VASP calculations with r2SCAN+rVV10 provided the effective hole mass, mean nearest-neighbour distance and density of the 13 crystals that contain tungsten in the table. It cannot be inferred from these calculations that all of the crystals are obtainable in practice, and some have so far been proposed only theoretically.

| crystal | hole mass (mₑ) | mean nearest-neighbour distance (Å) | density (g/cm³) |
|---|---|---|---|
| WMoTe2SeS (P3m1) | 0.981 | 2.565 | 8.032 |
| WMoSe2S2 (Pm) | 0.793 | 2.448 | 7.173 |
| W3MoS8 (Imm2) | 0.693 | 2.403 | 6.925 |
| W4TeS7 (R3m) | 0.788 | 2.434 | 7.759 |
| W2Mo2Se7S (P3m1) | 1.152 | 2.513 | 7.769 |
| WMoSe4 (C2/m) | 0.899 | 2.530 | 7.948 |
| WMo3S8 (Pmm2) | 0.728 | 2.404 | 5.569 |
| WMo3Te7Se (P3m1) | 1.332 | 2.694 | 7.961 |
| WMo3O8 (Pmm2) | 0.492 | 2.028 | 7.353 |
| WMo3Se8 (Pmm2) | 0.912 | 2.531 | 7.356 |
| W3MoS8 (P-6m2) | 0.703 | 2.407 | 6.903 |
| Hg2WO4 (C2/c) | 0.594 | 1.936 | 9.568 |
| W4TeSe4S3 (Pm) | 0.875 | 2.475 | 8.590 |

- The table shows a tendency for the mean nearest-neighbour distance to rise with the effective hole mass.
- W2Mo2Se7S departs from this tendency: its effective hole mass is larger than that of WMo3Se8 (1.152 mₑ against 0.912 mₑ), yet its mean nearest-neighbour distance is smaller (2.513 Å against 2.531 Å).
- The mean effective hole mass is 0.992 mₑ for the 7 crystals that contain selenium and 0.666 mₑ for the rest.
- For WMo3O8 0.492 mₑ, WMo3S8 0.728 mₑ, WMo3Se8 0.912 mₑ, which differ only in one element taken from successive periods of the same group, the effective hole mass increases steadily.